For 12 crystals that contain selenium, the minimum direct gap, effective electron mass and effective hole mass were calculated with PBE+D4 in CP2K and are given in the table. The mean atomic mass is fixed by the formula of each crystal.

```
crystal	structure	minimum direct gap (eV)	electron mass (mₑ)	mean atomic mass (u)	hole mass (mₑ)
ZnCd3Te2Se2	Pm	0.39	0.060	102.0	0.158
ZnCdTeSe	Pmm2	0.59	0.066	96.1	0.160
MgZn2Se3	I-4m2	1.59	0.122	65.3	0.301
MgZnSe2	R3m	1.54	0.123	61.9	0.305
Ga4TeSeS2	R3m	0.31	0.134	68.7	0.257
Al2Se3	R3	1.17	0.184	58.2	1.137
InSbSe3	R3m	0.52	0.194	94.7	0.356
BaMgSe2	R-3m	1.97	0.414	79.9	0.345
Li4SeS	R-3m	3.62	0.432	23.1	0.625
Al2SeS	R3m	2.32	0.474	41.2	0.478
La2Se2S	P-6m2	1.42	0.674	93.6	0.365
Al2SeS	P-6m2	2.30	0.814	41.2	0.490
```

Li4SeS has the largest minimum direct gap in the set, 3.62 eV, while Ga4TeSeS2 has the smallest minimum direct gap, 0.31 eV. As a tendency, the mean atomic mass and the minimum direct gap move in opposite directions.

An exception appears when BaMgSe2 is compared with Al2Se3. With a mean atomic mass of 79.9 u against 58.2 u, BaMgSe2 has the higher mean atomic mass, while its minimum direct gap (1.97 eV) is larger than that of Al2Se3 (1.17 eV). The tendency likewise fails for ZnCdTeSe and Ga4TeSeS2. With 96.1 u, ZnCdTeSe exceeds Ga4TeSeS2 (68.7 u) in mean atomic mass, yet the minimum direct gap of ZnCdTeSe (0.59 eV) is larger than that of Ga4TeSeS2 (0.31 eV). Crystals that contain tellurium, 3 in number, have a mean minimum direct gap of 0.43 eV, while the rest average 1.83 eV.